Using MACE 0.3.16 with MACE-MPA-0, I obtained density, formation energy and mean nearest-neighbour distance for 9 crystals of four elements. These are listed in the table. The mean atomic mass is not a result of the calculations. It follows directly from the formula.

| crystal | density (g/cm³) | mean atomic mass (u) | formation energy (eV/atom) | mean nearest-neighbour distance (Å) |
|---|---|---|---|---|
| MnFe2Co2Ni (P4/mmm) | 8.037 | 57.20 | 0.0162 | 2.47 |
| Tl3AsSeS2 (Cm) | 6.552 | 118.74 | −0.3202 | 2.64 |
| Sr2MgReSe6 (Fm-3m) | 5.437 | 85.96 | −0.8379 | 2.72 |
| Mg3Zn5SeS7 (P3m1) | 3.351 | 43.95 | −1.0173 | 2.39 |
| Sc6AlBiN8 (Pmm2) | 5.438 | 38.61 | −1.4037 | 2.21 |
| Y2Tl2S3O (Pm) | 5.776 | 87.34 | −1.7522 | 2.64 |
| YInGe2O7 (C2) | 5.007 | 41.91 | −2.2753 | 1.85 |
| Ca2NbAlO6 (P4/mmm) | 4.098 | 29.60 | −3.0253 | 2.06 |
| Hf2TiNbO8 (Pmmm) | 7.121 | 52.15 | −3.2786 | 2.05 |

The largest mean nearest-neighbour distance in the table belongs to Sr2MgReSe6 (2.72 Å), the smallest to YInGe2O7 (1.85 Å). In most cases I see a larger mean nearest-neighbour distance go along with a higher mean atomic mass. YInGe2O7 and Ca2NbAlO6 are an exception. YInGe2O7 has the higher mean atomic mass (41.91 u against 29.60 u). Yet its mean nearest-neighbour distance is smaller, at 1.85 Å against 2.06 Å.

I note that calculations like these cannot tell which of the crystals can be made. Some of them exist only on paper.